We begin with a table of 9 crystals that contain lithium. It shows the elastic constant C11, longitudinal speed of sound and minimum optical phonon frequency of each crystal, calculated in UPET with PET-OMAD-S.

| crystal | C11 (GPa) | longitudinal speed of sound (km/s) | min. optical phonon at Γ (cm⁻¹) |
|---|---|---|---|
| LiAlTe2 (I-42d) | 38 | 3.27 | 44 |
| KLiHgTe2 (I-4m2) | 45 | 2.30 | 47 |
| LiMgSb (half-Heusler) | 64 | 4.44 | 217 |
| Li2CuPS4 (I-4) | 65 | 5.13 | 83 |
| Li2CuGe (F-43m) | 89 | 4.91 | 159 |
| Li2Cd4AuPt (R3m) | 126 | 2.99 | 47 |
| LiPd (WC type) | 192 | 4.58 | 189 |
| LiGaC (half-Heusler) | 326 | 7.63 | 435 |
| LiGaO2 (R-3m) | 326 | 6.73 | 205 |

When we compare minimum optical phonon frequency and longitudinal speed of sound, we find that the two tend to rise together: a higher minimum optical phonon frequency mostly goes with a higher longitudinal speed of sound. Not every crystal fits this picture. For LiMgSb the minimum optical phonon frequency is 217 cm⁻¹, which is higher than the 83 cm⁻¹ of Li2CuPS4, but for Li2CuPS4 the longitudinal speed of sound is 5.13 km/s, and that of LiMgSb, 4.44 km/s, is lower. Of the crystals in the table, LiGaC has the highest minimum optical phonon frequency, 435 cm⁻¹, and LiAlTe2 has the lowest, 44 cm⁻¹.